Calculated maximum shift of a host atom and outward shift of the neighbours of silicon vacancies

We calculated the maximum shift of a host atom and outward shift of the neighbours of 13 silicon vacancies with r2SCAN, using GPAW, and collected the results in the table below.

| crystal | crystal structure | defect | max. shift of a host atom (Å) | mean outward shift of neighbours (Å) |
|---|---|---|---|---|
| Si | Ia-3 | Si vacancy, cell of 31 atoms | 1.12 | -0.4 |
| Si6Ge | C2/m | Si vacancy (site 6 of 6), cell of 27 atoms | 0.81 | 0.3 |
| ZrSiC2 | R3m | Si vacancy, cell of 27 atoms | 0.53 | 0.4 |
| Si5Ge3 | Cmm2 | Si vacancy (site 3 of 3), cell of 31 atoms | 0.41 | -0.2 |
| Si7C | P-43m | Si vacancy (next to 1 C), cell of 31 atoms | 0.40 | 0.4 |
| SiGe2 | Pmn2_1 | Si vacancy (site 1 of 2), cell of 23 atoms | 0.36 | -0.2 |
| SiGe | I-4m2 | Si vacancy (next to 2 Ge and 2 Si), cell of 29 atoms | 0.34 | -0.2 |
| SiC | P6_3mc | Si vacancy (site 3 of 3), cell of 47 atoms | 0.31 | 0.3 |
| SiGe3 | P-6m2 | Si vacancy, cell of 31 atoms | 0.30 | -0.1 |
| Si4Ge3 | Cm | Si vacancy (site 2 of 8), cell of 27 atoms | 0.23 | -0.2 |
| Si7Ge | I-42m | Si vacancy (site 1 of 3), cell of 31 atoms | 0.13 | -0.1 |
| Si9Ge | Cm | Si vacancy (site 8 of 9), cell of 29 atoms | 0.12 | -0.1 |
| SiP2 | Pa-3 | Si vacancy, cell of 23 atoms | 0.07 | -0.1 |

The largest maximum shift of a host atom belongs to the Si vacancy in Si (1.12 Å), the smallest maximum shift of a host atom to the Si vacancy in SiP2 (0.07 Å). The maximum shift of a host atom and the outward shift of the neighbours show no clear relation in this table.